Below are the band gaps of 6 crystals of space group Pnma. They were calculated with GPAW 26.7.0, using PBEsol. All structures used here had been relaxed beforehand with r2SCAN. The column for mean atomic mass was derived from the chemical formula, not calculated.

```
crystal  mean atomic mass (u)  band gap (eV)
Mg2SiO4                 20.10            4.8
CsCSN                   47.75            4.3
KPbBr3                  97.20            3.2
CsPbBr3                115.96            2.8
RbPbBr3                106.48            2.7
GaIr                   130.97            0.0
```

Crystals with a larger band gap mostly had a lower mean atomic mass. Against this tendency, the mean atomic mass of CsPbBr3 (115.96 u) was higher than that of RbPbBr3 (106.48 u), even though its band gap was larger (2.8 eV against 2.7 eV).